Maximum atomic spin moments of crystals that contain vanadium

The table below lists the maximum atomic spin moments of 18 crystals that contain vanadium, which we calculate with r2SCAN in VASP 6.6.1. The crystal structures used here are relaxed beforehand with PBE+U. The mean atomic mass is not a calculated result. It follows from the formula.

```
crystal      structure  max. spin moment of an atom (μB)  mean atomic mass (u)
KLi6VO6           R-3m                               0.0                    16
Li7VFe4O12          C2                               4.1                    21
Na3VP2O8          C2/c                               1.9                    22
NaV8O13             P1                               1.8                    29
LiV2Cu3F12        Cmmm                               1.8                    29
VCo3PO8           C2/m                               2.7                    30
V3CrO6              C2                               2.9                    30
VFeGe2O6          C2/c                               3.6                    35
LuVMn6O12         C2/m                               3.9                    37
RbK2VO3          P2_13                               0.0                    38
Sr5V2Mn3O15         P1                               2.8                    38
CsVOF4            Pnma                               0.0                    39
K5V2TlO7            Pc                               1.0                    41
BaV2O4          Pca2_1                               1.2                    43
BaSr3V2O8           Cm                               0.9                    45
VCuSb2O6        P2_1/c                               0.0                    45
VMnTlF6           P321                               4.6                    47
VNiBi2O6            R3                               1.6                    62
```

On average, the maximum atomic spin moment comes to 3.8 μB for the 3 crystals that contain manganese and to 1.6 μB for the rest. We find no clear link between mean atomic mass and maximum atomic spin moment in these data.